# Calculated electron affinity and band gap of films that contain nitrogen

The table lists the calculated electron affinity and band gap of 9 films that contain nitrogen, obtained with PBE in GPAW 26.7.0. Structures had previously been relaxed with r2SCAN.

\begin{tabular}{lrrrr}
\hline
crystal & crystal structure & film & electron affinity (eV) & band gap (eV) \\
\hline
NaCNO(11-20) & R3m & 8.6 Å & 1.419 & 4.649 \\
AlN(110) & zinc blende & 10.8 Å & 2.873 & 2.639 \\
AlGa2N3(100) & Imm2 & 6.3 Å & 3.761 & 1.956 \\
TaNO(001) & P2\_1/c & 5.2 Å & 4.723 & 1.765 \\
GaN(110) & zinc blende & 6.4 Å & 4.060 & 1.692 \\
ScN(110) & zinc blende & 10.3 Å & 2.056 & 1.532 \\
Sn3N4(0001) & P6\_3/m & 3.4 Å & 4.463 & 1.403 \\
Al3AsPN(11-20) & P3m1 & 5.5 Å & 4.442 & 0.654 \\
SiGeSnN4(010) & P2\_1/m & 4.7 Å & 5.503 & 0.160 \\
\hline
\end{tabular}

SiGeSnN4(010) has the smallest band gap (0.160 eV), and NaCNO(11-20) the largest (4.649 eV). A larger band gap tends to go with a smaller electron affinity. The tendency does not hold for AlGa2N3(100) and ScN(110): the band gap of AlGa2N3(100) is larger (1.956 eV against 1.532 eV), while its electron affinity is larger (3.761 eV against 2.056 eV). A second deviation occurs between TaNO(001) and Al3AsPN(11-20), where the larger band gap belongs to TaNO(001) (1.765 eV against 0.654 eV) but the electron affinity of TaNO(001), 4.723 eV, is larger than that of Al3AsPN(11-20), 4.442 eV.